The values in the table come from MACE-MPA-0 calculations in MACE and give the substitution energy and distance to the site's neighbours of 14 gallium-doped crystals.

```
crystal	crystal structure	defect	substitution energy (eV)	mean distance to neighbours (Å)
MgHg2Te2S	P3m1	Ga-doped, cell of 24 atoms	1.11	2.33
RuO2	P4_2/mnm	Ga-doped, cell of 24 atoms	-1.20	2.02
Si5Sn3	Amm2	Ga-doped, cell of 32 atoms	-0.41	2.53
InS	–	Ga-doped, sheet, cell of 36 atoms	-0.13	2.46
KMgF3	cubic perovskite	Ga-doped, cell of 40 atoms	4.37	1.96
AlAs	zinc blende	Ga-doped, cell of 54 atoms	0.27	2.49
AuPt3	Cmmm	Ga-doped, cell of 32 atoms	-1.91	2.78
ZrSiC2	P3m1	Ga-doped, cell of 32 atoms	0.91	2.15
Sc3TiN4	Pm-3m	Ga-doped, cell of 32 atoms	3.67	2.28
LiNbO3	R3c	Ga-doped, cell of 40 atoms	7.08	2.01
BeF2	P3_121	Ga-doped, cell of 27 atoms	4.14	1.98
CdZnS2	R3m	Ga-doped, cell of 32 atoms	0.68	2.38
Al5CoW2	P4/mmm	Ga-doped, cell of 32 atoms	0.26	2.77
Th3B2C3	P2/m	Ga-doped, cell of 32 atoms	0.66	1.92
```

Crystals with a larger distance to the site's neighbours tend to have a lower substitution energy, though the relation is not strict. The tendency does not hold for Ga-doped AlAs and Ga-doped RuO2. With 2.49 Å against 2.02 Å, Ga-doped AlAs has the larger distance to the site's neighbours, yet its substitution energy is higher: 0.27 eV against -1.20 eV. The distance to the site's neighbours ranges from 1.92 Å for Ga-doped Th3B2C3 to 2.78 Å for Ga-doped AuPt3. Although Ga-doped RuO2 and Ga-doped LiNbO3 share almost the same distance to the site's neighbours (2.02 Å and 2.01 Å), their substitution energy is clearly different, -1.20 eV and 7.08 eV. The defects are neutral, and their energies refer to atoms exchanged with the pure elements.